Here we report the bulk modulus and formation energy for 6 crystals of space group C2/m that contain silicon, all calculated with r2SCAN using VASP.

<table>
<tr><th>crystal</th><th>bulk modulus (GPa)</th><th>formation energy (eV/atom)</th></tr>
<tr><td>SiO2</td><td>257</td><td>-2.8616</td></tr>
<tr><td>CoSi</td><td>237</td><td>-0.4065</td></tr>
<tr><td>SiGe2</td><td>82</td><td>0.0088</td></tr>
<tr><td>Si3Sn</td><td>79</td><td>0.0983</td></tr>
<tr><td>Ca6Si2SO</td><td>51</td><td>-1.3566</td></tr>
<tr><td>Sr6Si2SO</td><td>41</td><td>-1.2853</td></tr>
</table>

Si3Sn has the highest formation energy in the table, at 0.0983 eV/atom, and SiO2 has the lowest, at -2.8616 eV/atom. In these data, the bulk modulus does not follow the formation energy in any clear way. The mean formation energy is -1.8345 eV/atom among the 3 crystals that contain oxygen and -0.0998 eV/atom among the others.